Using r2SCAN+D3(BJ) in the unnamed code, we calculate the gap between filled and empty levels, maximum atomic spin moment, distance to the site's neighbours and change in volume per atom for each of 9 ruthenium-doped crystals. The table shows the values.

```
crystal    crystal structure                      defect  gap between filled and empty levels (eV)  max. spin moment of an atom (μB)  mean distance to neighbours (Å)  change in volume (%)
MoSe2               P6_3/mmc  Ru-doped, cell of 24 atoms                                     0.000                              0.69                           2.4981                 0.161
InSe                P6_3/mmc  Ru-doped, cell of 32 atoms                                     0.000                              0.67                           2.4527                −1.615
SnS2                   Fd-3m  Ru-doped, cell of 24 atoms                                     0.037                              1.26                           2.3974                −1.542
Cu2ZnSnS4              I-42m  Ru-doped, cell of 32 atoms                                     0.029                              1.81                           2.3536                 1.008
ZrO2                  P2_1/c  Ru-doped, cell of 24 atoms                                     0.543                              1.25                           2.1438                −0.572
Al2O3                   R-3c  Ru-doped, cell of 70 atoms                                     0.920                              0.69                           2.0237                 1.112
GaN              zinc blende  Ru-doped, cell of 32 atoms                                     0.000                              0.47                           2.0111                 1.090
V2O5                    Pmmn  Ru-doped, cell of 28 atoms                                     0.607                              0.41                           1.8832                 0.201
HfSiO4              I4_1/amd  Ru-doped, cell of 48 atoms                                     0.375                              1.06                           1.8470                 1.988
```

Ru-doped InSe gives the smallest change in volume per atom we find in this table, −1.615 %, while Ru-doped HfSiO4 gives the largest change in volume per atom, 1.988 %. In most cases, a larger change in volume per atom goes with a smaller distance to the site's neighbours. Ru-doped MoSe2 and Ru-doped SnS2 go against this tendency: Ru-doped MoSe2 has the larger change in volume per atom (0.161 % against −1.542 %), yet its distance to the site's neighbours is larger, 2.4981 Å against 2.3974 Å.